Computed shear modulus and maximum zone-centre phonon frequency without LO shift across crystals that contain silver

For 6 crystals that contain silver, the shear modulus and maximum zone-centre phonon frequency without LO shift were calculated in UPET 0.3.1 at the PET-OMAD-S+D3(BJ) level and are listed below.

```
crystal,structure,shear modulus (GPa),"max. phonon at Γ, no LO shift (cm⁻¹)"
Rb2LuAgI6,Fm-3m,6,146.8
InCd2AgSe4,I-42m,14,212.8
YAgSe2,P3m1,15,221.4
Li5AgCl6,C2/m,22,414.7
InAgW2O8,P2,44,866.4
AlAgSi2N4,I-4,94,885.5
```

Sorted by maximum zone-centre phonon frequency without LO shift, the crystals stand in exactly the same order as when sorted by shear modulus, without exception. At the top of the maximum zone-centre phonon frequency without LO shift range sits AlAgSi2N4 with 885.5 cm⁻¹. At the bottom is Rb2LuAgI6 with 146.8 cm⁻¹.